## Films with (100) faces, calculated mean nearest-neighbour distance, work function and surface energy

Calculations with PBEsol in VASP were performed for 11 films with (100) faces, and the resulting mean nearest-neighbour distance, work function and surface energy are collected in the table below.

| crystal | crystal structure | film | mean nearest-neighbour distance (Å) | work function (eV) | surface energy (J/m²) |
|---|---|---|---|---|---|
| HfSi(100) | Pnma | 3.4 Å | 2.525 | 3.26 | 2.6 |
| LiAg3(100) | I4/mmm | 4.0 Å | 2.743 | 4.09 | 1.0 |
| MgAg3(100) | I4/mmm | 4.1 Å | 2.818 | 4.19 | 1.1 |
| TaP2(100) | C2/m | 3.9 Å | 2.310 | 4.24 | 2.5 |
| PdSn(100) | Pnma | 6.1 Å | 2.638 | 4.32 | 1.3 |
| Co2Sb(100) | P4/nmm | 3.7 Å | 2.390 | 4.45 | 1.4 |
| WMoN2(100) | Imm2 | 7.1 Å | 2.108 | 4.49 | 2.2 |
| OsSb2(100) | Pnnm | 11.9 Å | 2.582 | 4.58 | 2.1 |
| VCo2MoSi2(100) | Pmn2_1 | 5.3 Å | 2.296 | 4.89 | 3.3 |
| IrSi(100) | Pnma | 8.3 Å | 2.382 | 5.08 | 2.8 |
| IrRuO4(100) | P-42_1m | 8.9 Å | 1.927 | 5.85 | 2.0 |

In this set, the work function is largest for IrRuO4(100) and smallest for HfSi(100), with values of 5.85 eV and 3.26 eV. A larger mean nearest-neighbour distance tends to go with a smaller work function in this table. This does not hold for OsSb2(100) and TaP2(100). The mean nearest-neighbour distance of OsSb2(100) is larger (2.582 Å against 2.310 Å), but its work function is larger (4.58 eV against 4.24 eV). IrSi(100) and WMoN2(100) constitute a further counterexample. The larger mean nearest-neighbour distance is obtained for IrSi(100), at 2.382 Å compared with 2.108 Å for WMoN2(100). Nevertheless, the work function of IrSi(100) (5.08 eV) is larger than the 4.49 eV calculated for WMoN2(100).